The table lists 6 crystals of space group P-42_1m with their minimum direct gaps, calculated with mBJ in VASP 6.6.1. The calculations used structures previously relaxed with PBEsol. Mean atomic masses are taken from the formulas, not from the calculations.

\begin{tabular}{lrr}
\hline
crystal & minimum direct gap (eV) & mean atomic mass (u) \\
\hline
AlPO4 & 5.086 & 20.33 \\
NbAlO4 & 3.604 & 30.65 \\
TaAlO4 & 4.922 & 45.32 \\
AlBiO4 & 1.651 & 49.99 \\
BaS3 & 2.295 & 58.38 \\
MgTe3 & 1.169 & 101.78 \\
\hline
\end{tabular}

Where the minimum direct gap is larger, the mean atomic mass is mostly lower. Against the tendency, the mean atomic mass of TaAlO4 is higher than that of NbAlO4 (45.32 u against 30.65 u), although TaAlO4 has the larger minimum direct gap (4.922 eV against 3.604 eV). AlPO4 has the largest minimum direct gap (5.086 eV) and MgTe3 the smallest minimum direct gap (1.169 eV).